The following table summarizes the lattice parameter b, density and lattice parameter c of 8 crystals of space group Pmc2_1 that contain selenium, as calculated with LAMMPS at the Stillinger-Weber level.

| crystal | b (Å) | density (g/cm³) | c (Å) |
|---|---|---|---|
| Zn2SeS | 6.834 | 4.674 | 6.4186 |
| ZnCdSeS | 7.037 | 5.057 | 6.6368 |
| ZnCdSe2 | 7.160 | 5.549 | 6.7662 |
| Zn2TeSe | 7.256 | 5.466 | 6.8063 |
| Cd2SeS | 7.287 | 5.316 | 6.8608 |
| ZnCd3Se4 | 7.289 | 5.654 | 6.8757 |
| Hg2SeS | 7.319 | 8.001 | 6.8930 |
| Hg2TeSe | 7.691 | 8.185 | 7.2403 |

Crystals with a higher density tend to have a larger lattice parameter b as well. Contrary to this tendency, ZnCdSe2 has a higher density than Cd2SeS (5.549 g/cm³ against 5.316 g/cm³), while its lattice parameter b is smaller (7.160 Å against 7.287 Å).